For 11 crystals that contain aluminium, the basal-plane Drude plasma energies below were calculated with r2SCAN in the unnamed plane-wave code. All crystal structures had first been relaxed with PBEsol. The mean atomic mass is not a calculated result. It follows from the formula.

```
crystal	structure	basal-plane Drude plasma energy (eV)	mean atomic mass (u)
AlCuAg2	P3m1	7.2	76.57
Ti2AlPt	I4/mmm	6.0	79.45
Al2CuRh	P4/mmm	5.5	55.10
TiAlRhIr	P4mm	5.1	92.49
TiAlCoPt	P4mm	4.9	82.22
TiAl2Ru3	P-3m1	4.9	67.51
TiAlAgRu	I-4m2	4.7	70.95
TiAlCoRh	P4mm	3.9	59.17
NbAl	I4_1/amd	3.8	59.94
NbAlPC	P3m1	3.7	40.72
NbAlCN	P3m1	3.3	36.48
```

As a tendency, the mean atomic mass is higher where the basal-plane Drude plasma energy is higher. Al2CuRh and TiAlAgRu go against it. Although the basal-plane Drude plasma energy of Al2CuRh (5.5 eV) is higher than that of TiAlAgRu (4.7 eV), its mean atomic mass (55.10 u) is lower than the 70.95 u of TiAlAgRu. The tendency fails for AlCuAg2 and TiAlRhIr too. With 7.2 eV against 5.1 eV, the basal-plane Drude plasma energy of AlCuAg2 is higher, yet its mean atomic mass, 76.57 u, is lower than the 92.49 u found for TiAlRhIr. The highest basal-plane Drude plasma energy belongs to AlCuAg2, at 7.2 eV, and the lowest basal-plane Drude plasma energy to NbAlCN, at 3.3 eV. Whether all these crystals can be made is not shown by such calculations, and some of them exist only on paper.